Table entries give the change in volume per atom and distance to the site's neighbours for 6 point defects in crystals that contain scandium. These values come from CHGNet 0.3.0 calculations carried out in the chgnet package.

| crystal | crystal structure | defect | change in volume (%) | mean distance to neighbours (Å) |
|---|---|---|---|---|
| ScAlN2 | R-3m | 7.14% Si | 7.99 | 2.451 |
| YSc2In2N5 | Immm | 4% Si | 3.14 | 2.555 |
| YSc2N3 | Immm | 6.67% C | 0.68 | 2.376 |
| ScAl2InO6 | R3 | Zn-doped, cell of 40 atoms | 2.96 | 2.133 |
| ScTaO4 | P2/c | 12.5% Hf | 0.73 | 2.096 |
| ScMnSi | P-62m | 11.1% As | 0.44 | 2.709 |

There is no discernible relation between the change in volume per atom and the distance to the site's neighbours in these data. Averaged over the 3 crystals that contain nitrogen, the change in volume per atom is 3.94 %. The remaining crystals average 1.38 %.